# Calculated maximum zone-centre phonon frequency without LO shift, formation energy and volume per atom for crystals that contain titanium

We calculated the maximum zone-centre phonon frequency without LO shift, formation energy and volume per atom of 9 crystals that contain titanium with SevenNet-l3i5, using SevenNet 0.13.0. The results are shown in the table below. The mean atomic mass is given for reference. It follows from the formula and is not something the calculations produce.

| crystal | max. phonon at Γ, no LO shift (cm⁻¹) | mean atomic mass (u) | formation energy (eV/atom) | volume per atom (Å³) |
|---|---|---|---|---|
| TiMo6 (Fmmm) | 233.41 | 89 | -0.0442 | 15.951 |
| Ti2CuPt (P4/mmm) | 272.52 | 89 | -0.5025 | 15.223 |
| HfTiPb2O6 (R3m) | 780.26 | 74 | -2.4320 | 13.657 |
| Ti3In (P6_3/mmc) | 219.23 | 65 | -0.1747 | 18.166 |
| Sr3HfTi2O9 (P4/mmm) | 739.00 | 45 | -3.2035 | 12.971 |
| TiNbVSi6 (P2) | 398.25 | 40 | -0.5218 | 13.968 |
| TiGe3O6 (P4/mmm) | 784.87 | 36 | -1.5054 | 11.311 |
| HfTi2SiO8 (P2/m) | 815.48 | 36 | -2.9755 | 10.498 |
| CaTiAl2O6 (I-42m) | 849.96 | 24 | -2.8352 | 9.743 |

Of all the crystals in the table, CaTiAl2O6 has the highest maximum zone-centre phonon frequency without LO shift, at 849.96 cm⁻¹, and Ti3In has the lowest maximum zone-centre phonon frequency without LO shift, at 219.23 cm⁻¹. Comparing any two crystals in the table, the one with the higher maximum zone-centre phonon frequency without LO shift will usually have the smaller volume per atom. This is a general pattern rather than a rule without exceptions. We can see an exception when we compare HfTiPb2O6 with Sr3HfTi2O9. HfTiPb2O6 has the higher maximum zone-centre phonon frequency without LO shift (780.26 cm⁻¹ against 739.00 cm⁻¹), and yet its volume per atom of 13.657 Å³ is larger than the 12.971 Å³ of Sr3HfTi2O9. On average, the maximum zone-centre phonon frequency without LO shift is 793.91 cm⁻¹ for the 5 crystals that contain oxygen and 280.85 cm⁻¹ for all the others.

It is worth keeping in mind that these calculations do not show whether every crystal here can be made. Some are known only on paper.